Calculated band gaps of crystals that contain nitrogen

Calculations with PBE+D4, carried out in CP2K, give the band gaps of the 14 crystals that contain nitrogen listed below. The crystal structures had been relaxed beforehand with PBE. No calculation is needed for the mean atomic mass, which is given by the formula.

| crystal | structure | band gap (eV) | mean atomic mass (u) |
|---|---|---|---|
| Si3N4 | Fd-3m | 3.31 | 20.0 |
| AlN | rock salt | 4.31 | 20.5 |
| K2HN | R3m | 0.60 | 23.3 |
| BaLi4N2 | I4_1/amd | 0.78 | 27.6 |
| Al2GaN3 | Cm | 3.23 | 27.6 |
| GaBPN | R3m | 0.68 | 31.4 |
| Al2InN3 | Cm | 1.72 | 35.1 |
| AlGa5N6 | R3 | 2.09 | 38.3 |
| GaIn2N3 | P3m1 | 0.00 | 56.9 |
| Al2In6AsN7 | Cm | 0.00 | 57.2 |
| Ag2HN | R3m | 0.00 | 57.7 |
| Ga3As2N | P3m1 | 0.00 | 62.2 |
| InN | NiAs type | 0.00 | 64.4 |
| Ga2In3Sb4N | R3m | 0.00 | 98.5 |

Averaged over the 5 crystals that contain aluminium, the band gap is 2.27 eV. For the remaining crystals the mean is 0.60 eV. A tendency can be seen for the mean atomic mass to be lower in crystals whose band gap is larger. Against this trend, AlGa5N6 has a larger band gap than K2HN (2.09 eV and 0.60 eV), but a mean atomic mass that is higher, 38.3 u as opposed to 23.3 u.

With PBE+D4, calculated band gaps tend to fall below the measured values.